Computed ionisation energy, electron affinity and band gap for selected films with (11-20) faces

In the table, 14 films with (11-20) faces appear with their ionisation energy, electron affinity and band gap. Each value was calculated with AM05 in SIESTA. The structures used here had first been relaxed with a different method, r2SCAN.

\begin{tabular}{lrrrrr}
\hline
crystal & crystal structure & film & ionisation energy (eV) & electron affinity (eV) & band gap (eV) \\
\hline
Ti2Pt2SiGe(11-20) & R3m & 10.4 Å & 3.88 & 3.7 & 0.151 \\
AlGa4P5(11-20) & R3m & 5.8 Å & 5.36 & 4.9 & 0.452 \\
WO3(11-20) & P6/mmm & 12.4 Å & 6.83 & 6.3 & 0.558 \\
Al2InPN2(11-20) & P3m1 & 6.9 Å & 4.82 & 4.2 & 0.600 \\
CdSnPbTe3(11-20) & P3m1 & 8.8 Å & 4.58 & 4.0 & 0.610 \\
MnZn4Se5(11-20) & R3m & 8.2 Å & 4.98 & 4.2 & 0.785 \\
CdPbTeS(11-20) & R3m & 8.4 Å & 4.83 & 3.6 & 1.242 \\
Cd4TeS3(11-20) & R-3m & 3.9 Å & 5.17 & 3.9 & 1.271 \\
Ca2PI(11-20) & R-3m & 4.3 Å & 3.53 & 1.4 & 2.098 \\
Al4GaAsP4(11-20) & R3m & 3.9 Å & 5.69 & 3.5 & 2.174 \\
Cd5SeS4(11-20) & R3m & 4.2 Å & 5.82 & 3.4 & 2.388 \\
Zn2Cd3Se2S3(11-20) & R3m & 4.0 Å & 6.00 & 3.4 & 2.576 \\
LaLuO3(11-20) & P3m1 & 5.6 Å & 3.70 & 0.7 & 3.010 \\
LiNbO3(11-20) & R3c & 10.3 Å & 6.77 & 3.7 & 3.109 \\
\hline
\end{tabular}

The table showed a tendency for the electron affinity to be smaller in crystals whose band gap was larger. For LiNbO3(11-20) compared with Ca2PI(11-20), the tendency was reversed. The band gap was 3.109 eV against 2.098 eV, while the electron affinity was 3.7 eV against 1.4 eV, so LiNbO3(11-20) had the larger band gap and still the larger electron affinity. Reading down the column, we found the largest electron affinity for WO3(11-20) (6.3 eV) and the smallest electron affinity for LaLuO3(11-20) (0.7 eV).